Below are phonon-limited resistivity at 300 K, transverse speed of sound and lattice parameter a for 11 crystals with the half-Heusler structure. They come from calculations with PBEsol, carried out in the unnamed plane-wave code.

\begin{tabular}{lrrr}
\hline
crystal & resistivity from phonons at 300 K (μΩ cm) & transverse speed of sound (km/s) & a (Å) \\
\hline
PtRhSi & 3.35 & 2.62 & 5.60 \\
CoPtSi & 4.21 & 2.62 & 5.45 \\
PdRuGe & 10.82 & 2.34 & 5.72 \\
InNiSb & 11.14 & 2.13 & 6.19 \\
MgAgSn & 7.28 & 1.98 & 6.45 \\
InCuSn & 7.55 & 1.79 & 6.32 \\
CuAgPt & 14.26 & 1.51 & 5.79 \\
InAuSn & 11.51 & 1.31 & 6.60 \\
AlCuAg & 6.00 & 1.17 & 5.83 \\
AlCuRh & 21.10 & 0.95 & 5.62 \\
InAgAu & 11.22 & 0.39 & 6.37 \\
\hline
\end{tabular}

Crystals with a higher transverse speed of sound tend to have a lower phonon-limited resistivity at 300 K, though not in every case. The tendency does not hold for InNiSb and AlCuAg. Although InNiSb has the higher transverse speed of sound, 2.13 km/s compared with 1.17 km/s, its phonon-limited resistivity at 300 K of 11.14 μΩ cm is higher than the 6.00 μΩ cm of AlCuAg. Of all entries, AlCuRh shows the highest phonon-limited resistivity at 300 K (21.10 μΩ cm) and PtRhSi the lowest (3.35 μΩ cm).